Results for films with (11-20) faces: surface energy and mean nearest-neighbour distance

The table below holds the surface energy and mean nearest-neighbour distance of 7 films with (11-20) faces, obtained from PET-OMat-S calculations performed in UPET.

```
crystal            crystal structure   film  surface energy (J/m²)  mean nearest-neighbour distance (Å)
Mg4TeS3(11-20)                  P3m1  6.2 Å                    0.4                                2.448
ScAlN2(11-20)                   R-3m  9.1 Å                    2.5                                1.994
ZnCdSe2(11-20)                  P3m1  8.3 Å                    0.2                                2.492
Ga2InSb2As(11-20)               P3m1  4.3 Å                    0.3                                2.584
AlBN2(11-20)                    P3m1  7.1 Å                    1.0                                1.597
ZrNb3C2N2(11-20)                P3m1  4.6 Å                    2.5                                2.055
TiInAs2(11-20)                  P3m1  6.3 Å                    0.4                                2.556
```

Crystals that contain nitrogen, 3 in number, average 2.0 J/m² in surface energy, while the rest average 0.3 J/m². Crystals with a higher surface energy tend to have a smaller mean nearest-neighbour distance. The trend does not hold for ZrNb3C2N2(11-20) and AlBN2(11-20). Although the surface energy of ZrNb3C2N2(11-20) is higher (2.5 J/m² versus 1.0 J/m²), its mean nearest-neighbour distance, 2.055 Å, is larger than that of AlBN2(11-20), 1.597 Å.